We calculated the maximum shift of a host atom and defect formation energy for 14 boron interstitials with PBEsol in GPAW 26.7.0, and the results are listed below.

| crystal | crystal structure | defect | max. shift of a host atom (Å) | defect formation energy (eV) |
|---|---|---|---|---|
| BiAs | R3m | B interstitial, cell of 33 atoms | 1.024 | 2.68 |
| BN | wurtzite | B interstitial, cell of 37 atoms | 0.794 | 14.70 |
| MgScB4 | Pmmm | B interstitial, cell of 25 atoms | 0.742 | 3.42 |
| B2PN | R3m | B interstitial, cell of 29 atoms | 0.732 | 1.91 |
| TaNb3C4 | P-6m2 | B interstitial, cell of 33 atoms | 0.577 | 2.15 |
| YAl2 | cubic Laves | B interstitial, cell of 25 atoms | 0.533 | 1.83 |
| Cr2S3 | R-3 | B interstitial, cell of 31 atoms | 0.509 | 2.14 |
| NbC | I4/mmm | B interstitial, +1.6% biaxial strain in the (001) plane, cell of 33 atoms | 0.307 | 2.43 |
| NbP2 | C2/m | B interstitial, cell of 37 atoms | 0.273 | 1.61 |
| HfTiMo2N2 | Pm | B interstitial, cell of 25 atoms | 0.131 | 0.58 |
| Ti | fcc | B interstitial, cell of 28 atoms | 0.129 | -0.47 |
| Li11Mg | P-6m2 | B interstitial, cell of 49 atoms | 0.112 | 1.67 |
| NaPt3B | P6/mmm | B interstitial, cell of 31 atoms | 0.097 | -0.15 |
| TaNbMo2C2 | P3m1 | B interstitial, cell of 25 atoms | 0.096 | 0.23 |

Crystals with a larger maximum shift of a host atom mostly have a higher defect formation energy as well. Here is one case that does not fit: the maximum shift of a host atom is 0.732 Å for the B interstitial in B2PN and 0.307 Å for the B interstitial in NbC, while the defect formation energy is 1.91 eV for the B interstitial in B2PN and 2.43 eV for the B interstitial in NbC, so the B interstitial in B2PN has the lower defect formation energy of the two. The highest defect formation energy belongs to the B interstitial in BN (14.70 eV), and the lowest to the B interstitial in Ti (-0.47 eV). The crystals that contain nitrogen, 3 in all, have a mean defect formation energy of 5.73 eV, while the other crystals have a mean of 1.59 eV.